Data brief: change in volume per atom, distance to the site's neighbours and gap between filled and empty levels of point defects in crystals that contain silicon

Using VASP, PBE calculations were carried out for 10 point defects in crystals that contain silicon. The table holds their calculated change in volume per atom, distance to the site's neighbours and gap between filled and empty levels.

| crystal | crystal structure | defect | change in volume (%) | mean distance to neighbours (Å) | gap between filled and empty levels (eV) |
|---|---|---|---|---|---|
| Si2Ge3Sn7 | P3m1 | 14.3% Ga | −4.072 | 2.6673 | 0.000 |
| Si4SnC5 | R3m | Ge-doped, cell of 40 atoms | −1.731 | 1.9627 | 1.249 |
| Si6Ge5Sn | Cm | O-doped, cell of 24 atoms | −0.773 | 2.5267 | 0.245 |
| Mg2SiGeO6 | R3 | Ga-doped, cell of 40 atoms | 0.582 | 2.0031 | 0.000 |
| Co3IrSi4 | R3 | 6.25% Ge | 0.754 | 2.6467 | 0.000 |
| SiO2 | rutile | 6.25% N | 0.821 | 1.8169 | 0.720 |
| Si3GeO8 | Cmmm | 12.5% N | 1.579 | 1.8436 | 0.693 |
| Si2GeN4 | I-42d | O-doped, cell of 28 atoms | 1.784 | 1.9222 | 0.121 |
| Al2SiO5 | P-1 | Mg-doped, cell of 32 atoms | 1.933 | 2.0503 | 0.000 |
| SiGeSn2O8 | Imm2 | 25% Bi | 3.597 | 2.1705 | 0.000 |

Crystals with a larger distance to the site's neighbours mostly had a smaller gap between filled and empty levels. O-doped Si6Ge5Sn and Ga-doped Mg2SiGeO6 went against this tendency. O-doped Si6Ge5Sn had the larger distance to the site's neighbours (2.5267 Å against 2.0031 Å), yet its gap between filled and empty levels (0.245 eV) was larger than that of Ga-doped Mg2SiGeO6 (0.000 eV).